**Elemental crystals: basal-plane Drude plasma energy and phonon-limited resistivity at 300 K**

For 9 elemental crystals, the basal-plane Drude plasma energy and phonon-limited resistivity at 300 K shown below come from calculations with PBEsol, run in the unnamed code.

```
crystal,structure,basal-plane Drude plasma energy (eV),resistivity from phonons at 300 K (μΩ cm)
Sc,R-3m,3.119,58
Lu,R-3m,3.609,49
Hf,hcp,4.147,30
Pd,P6_3/mmc,6.348,16
Li,hcp,6.406,10
Pd,R-3m,6.585,14
Pt,P6_3/mmc,7.691,17
Rh,P6_3/mmc,8.144,7
Cu,R-3m,8.694,2
```

- Looking at basal-plane Drude plasma energy alone, Cu leads with 8.694 eV, and Sc trails with 3.119 eV.
- As a rule, the basal-plane Drude plasma energy falls as the phonon-limited resistivity at 300 K rises in this table.
- The tendency has exceptions, among them Pt and Li. Although the phonon-limited resistivity at 300 K of Pt is higher, at 17 μΩ cm against 10 μΩ cm, its basal-plane Drude plasma energy is higher: 7.691 eV against 6.406 eV.